This brief covers 10 crystals that contain lead. Their mean nearest-neighbour distance and band gap, as listed in the table, were calculated with r2SCAN+rVV10 in VASP. The values of mean atomic mass derive from the composition, not from the calculations.

```
crystal	structure	mean atomic mass (u)	mean nearest-neighbour distance (Å)	band gap (eV)
PbO2	rutile	79.7	2.168	0.0
SnPbSe3	R3m	112.6	2.769	0.0
BaPbNCl	Pmm2	98.5	2.604	0.0
Pb2TeSe	P2_1/m	155.2	3.113	0.8
Hf3Ge2Pb3C4	P3m1	112.5	2.284	0.0
GePbSe2	Pmn2_1	109.4	2.804	0.5
GePbC	P-3m1	97.3	2.086	0.0
Ge2PbC	P3m1	91.1	2.222	0.0
TaSnPbC	R3m	129.7	2.345	0.0
Ta3Pb	Pm-3n	187.5	2.747	0.0
```

Of all entries, the mean nearest-neighbour distance is largest for Pb2TeSe, at 3.113 Å, and smallest for GePbC, at 2.086 Å. Mean nearest-neighbour distance and band gap broadly go together in this set, with a larger mean nearest-neighbour distance usually matched by a larger band gap. Although their mean nearest-neighbour distance is almost equal, at 2.769 Å for SnPbSe3 and 2.804 Å for GePbSe2, the two differ markedly in band gap: 0.0 eV against 0.5 eV.